**Density, mean nearest-neighbour distance and maximum atomic spin moment across a set of crystals of space group Cmcm**

For this report, 9 crystals of space group Cmcm were studied. Their density, mean nearest-neighbour distance and maximum atomic spin moment, as calculated with PBEsol in the unnamed code, are shown in the table.

| crystal | density (g/cm³) | mean nearest-neighbour distance (Å) | max. spin moment of an atom (μB) |
|---|---|---|---|
| MnTe | 7.129 | 2.753 | 3.665 |
| LaMnSi2 | 5.782 | 2.538 | 1.759 |
| FeCo6Pt | 11.205 | 2.467 | 2.608 |
| GdScCuO4 | 6.737 | 2.026 | 6.781 |
| SrYCoO4 | 6.076 | 2.015 | 0.761 |
| MnPbO2 | 7.099 | 1.985 | 2.746 |
| Fe4O3F5 | 4.636 | 1.939 | 3.489 |
| LiVMnO4 | 3.844 | 1.799 | 3.842 |
| FeSO4 | 3.784 | 1.576 | 3.332 |

The density and the mean nearest-neighbour distance seem to follow each other: in most cases, a crystal with a higher density also has a larger mean nearest-neighbour distance. MnPbO2 and LaMnSi2 go against this tendency. MnPbO2 has the higher density of the two (7.099 g/cm³ against 5.782 g/cm³), but its mean nearest-neighbour distance (1.985 Å) is smaller than that of LaMnSi2 (2.538 Å).